### Sheets that contain tellurium: band gap and mean nearest-neighbour distance

The table below lists the band gap and mean nearest-neighbour distance of 15 sheets that contain tellurium, all calculated with optB86b-vdW in VASP.

```
crystal                      form  band gap (eV)  mean nearest-neighbour distance (Å)
BiSbTe3              single layer            0.8                                 3.07
GeBi2Te4             single layer            1.0                                 3.04
SnTe                 single layer            0.7                                 2.92
InBiTeSe2            single layer            0.4                                 2.89
Sc2Te2Se             single layer            0.2                                 2.83
TaTe2                single layer            0.0                                 2.80
SbAsTeSe2            single layer            0.8                                 2.79
ScSbTeSe2            single layer            1.3                                 2.78
SnTeS      turned 180°, Te over S            0.0                                 2.74
HfTeSe                   2 layers            0.0                                 2.74
WTe2                     2 layers            1.0                                 2.73
ZrPtTe2S2            single layer            0.0                                 2.54
HfPtTe2S2            single layer            0.0                                 2.54
WTeS                 single layer            1.3                                 2.53
W2MoTe3S3            single layer            1.2                                 2.52
```

The largest mean nearest-neighbour distance in the table belongs to BiSbTe3 (3.07 Å), and the smallest to W2MoTe3S3 (2.52 Å). Within this table, the mean nearest-neighbour distance and the band gap show no clear relation to each other. The crystals HfTeSe and WTe2 have nearly the same mean nearest-neighbour distance, 2.74 Å and 2.73 Å, yet their band gaps differ clearly, at 0.0 eV and 1.0 eV.